**Values of effective electron mass, effective hole mass and band gap in crystals of space group Cm**

For 12 crystals of space group Cm, the table reports the effective electron mass, effective hole mass and band gap as calculated with GLLB-SC in GPAW. The calculations use crystal structures relaxed beforehand with another method, PBE. The mean atomic mass listed here derives from the formula and needs no calculation.

| crystal | electron mass (mₑ) | hole mass (mₑ) | band gap (eV) | mean atomic mass (u) |
|---|---|---|---|---|
| GaAlN2 | 0.25 | 0.579 | 4.382 | 31.18 |
| Si4Ge5Sn | 0.22 | 0.122 | 0.623 | 59.42 |
| Si6Ge5Sn | 0.08 | 0.134 | 0.531 | 54.20 |
| AlGa4As5 | 0.05 | 0.115 | 0.967 | 68.05 |
| Ga2B3As2N3 | 0.41 | 0.280 | 0.989 | 36.37 |
| Zn3Be2Te3S2 | 0.20 | 0.334 | 1.029 | 66.11 |
| MgZnCd2Te4 | 0.12 | 0.276 | 1.877 | 103.11 |
| Al2GaInP4 | 0.27 | 0.394 | 2.193 | 45.30 |
| GaInN2 | 0.09 | 0.250 | 1.060 | 53.14 |
| Al3InP4 | 0.41 | 0.461 | 2.801 | 39.96 |
| Ga4B3P7 | 0.34 | 0.284 | 1.181 | 37.72 |
| Zn2Cd4Te3Se3 | 0.09 | 0.229 | 1.090 | 100.01 |

No crystal here exceeds GaAlN2 in band gap (4.382 eV), and none falls below Si6Ge5Sn (0.531 eV). A larger effective hole mass generally goes along with a larger band gap in this table, although the trend is not strict.

Ga2B3As2N3 runs against this trend. Its effective hole mass is larger than that of Zn2Cd4Te3Se3 (0.280 mₑ against 0.229 mₑ), yet its band gap is smaller (0.989 eV against 1.090 eV). A mean band gap of 2.586 eV holds for the 4 crystals that contain aluminium, against 1.048 eV for the rest.